Here I collect 8 point defects in crystals that contain nitrogen and give their distance to the site's neighbours and change in volume per atom, each calculated with PBEsol using SIESTA 5.4.2.

| crystal | crystal structure | defect | mean distance to neighbours (Å) | change in volume (%) |
|---|---|---|---|---|
| Sc3In2N5 | C2/m | Ti-doped, cell of 30 atoms | 2.1685 | -0.944 |
| GaIn5N6 | P3m1 | 5.56% O | 2.2291 | 0.715 |
| TaNb5N6 | Pmm2 | 20% Hf | 2.2576 | 1.317 |
| YIn3N4 | Pm-3m | 6.25% C | 2.3716 | 0.567 |
| AlInSbN | R3m | 25% Se | 2.4128 | 10.220 |
| YSc6N7 | C2/m | 14.3% S | 2.4801 | 6.680 |
| Ba2H3NO6 | P-62m | La-doped, cell of 24 atoms | 2.7002 | -6.291 |
| Ba3BiN | P6_3/mmc | 16.7% Al | 3.9191 | 0.259 |

The change in volume per atom ranges from -6.291 % for La-doped Ba2H3NO6 to 10.220 % for AlInSbN with 25% Se. The distance to the site's neighbours and the change in volume per atom do not appear to be related in any clear way here. I find almost the same distance to the site's neighbours for YIn3N4 with 6.25% C and AlInSbN with 25% Se, 2.3716 Å against 2.4128 Å, while the change in volume per atom differs clearly: 0.567 % against 10.220 %.